The band gaps of crystals that contain oxygen

For 11 crystals that contain oxygen, the band gaps come from calculations with HSEsol in the unnamed code. The table collects them. Relaxation of the structures was done earlier, with PBEsol. The formula alone gives the mean atomic mass. No calculation was needed for it.

| crystal | mean atomic mass (u) | band gap (eV) |
|---|---|---|
| LaAgTeO (P3m1) | 98 | 0.26 |
| ScNbPb2O6 (Amm2) | 65 | 3.69 |
| Ta2O5 (Pmm2) | 63 | 3.45 |
| LaYO3 (P3m1) | 55 | 5.49 |
| InGaZnO4 (R3m) | 45 | 2.88 |
| LuScMn4O8 (C2/m) | 41 | 0.00 |
| ScAl2BiO6 (R3) | 40 | 4.05 |
| Sr2TiFeO6 (P4/mmm) | 37 | 0.00 |
| Ca3NbO4 (Pm-3m) | 35 | 0.00 |
| Cr2CoO4 (spinel) | 32 | 3.58 |
| TiO2 (P4_2/mnm) | 27 | 3.36 |

The data give no clear trend between the band gap and the mean atomic mass.